Calculated density of states near the Fermi level, formation energy and mean nearest-neighbour distance for crystals of space group R-3m

Using VASP and PBE, I worked out the density of states near the Fermi level, formation energy and mean nearest-neighbour distance of 8 crystals of space group R-3m. The results are gathered in the table. The mean atomic mass in the table follows from the formula alone, not from any calculation.

| crystal | DOS within 0.2 eV of the Fermi level (states/eV per atom) | formation energy (eV/atom) | mean atomic mass (u) | mean nearest-neighbour distance (Å) |
|---|---|---|---|---|
| ZrHf3C4 | 0.142 | −0.990 | 84 | 2.33 |
| Hf3TaC4 | 0.223 | −0.947 | 96 | 2.29 |
| ZrTa3C4 | 0.290 | −0.739 | 85 | 2.25 |
| Al2Cu3Pt3 | 0.319 | −0.418 | 104 | 2.53 |
| PdRuSi4 | 0.357 | −0.270 | 53 | 2.45 |
| Al4In | 0.438 | 0.109 | 45 | 2.86 |
| Ru3W2 | 1.191 | 0.160 | 134 | 2.75 |
| TiPt | 1.349 | −0.573 | 121 | 2.76 |

Of all the crystals in the table, Ru3W2 has the highest formation energy, 0.160 eV/atom. The lowest formation energy, −0.990 eV/atom, belongs to ZrHf3C4. The density of states near the Fermi level and the formation energy largely move in step: the higher the one, the higher the other, as a rule. TiPt and PdRuSi4 break the pattern. With 1.349 states/eV per atom, TiPt has the higher density of states near the Fermi level (against 0.357 states/eV per atom for PdRuSi4), while its formation energy of −0.573 eV/atom is lower than the −0.270 eV/atom of PdRuSi4. Splitting the table in two, I get a mean formation energy of −0.892 eV/atom for the 3 crystals that contain carbon and of −0.198 eV/atom for the rest.